**Crystals of the CdI2 type, calculated lattice parameter a and formation energy**

This page collects calculated lattice parameter a and formation energy for 6 crystals of the CdI2 type. The calculations were carried out in SIESTA at the vdW-DF-cx level.

```
crystal  a (Å)  formation energy (eV/atom)
PtSe2    3.758                       −0.32
NiCl2    3.425                       −0.85
SnCl2    4.228                       −1.33
Co2Ag    2.630                        0.31
HfS2     3.602                       −1.79
Co2Rh    2.580                        0.09
```

In general, the formation energy is lower where the lattice parameter a is larger. This does not hold for every pair. PtSe2 has a larger lattice parameter a than NiCl2 (3.758 Å against 3.425 Å), but a higher formation energy (−0.32 eV/atom against −0.85 eV/atom).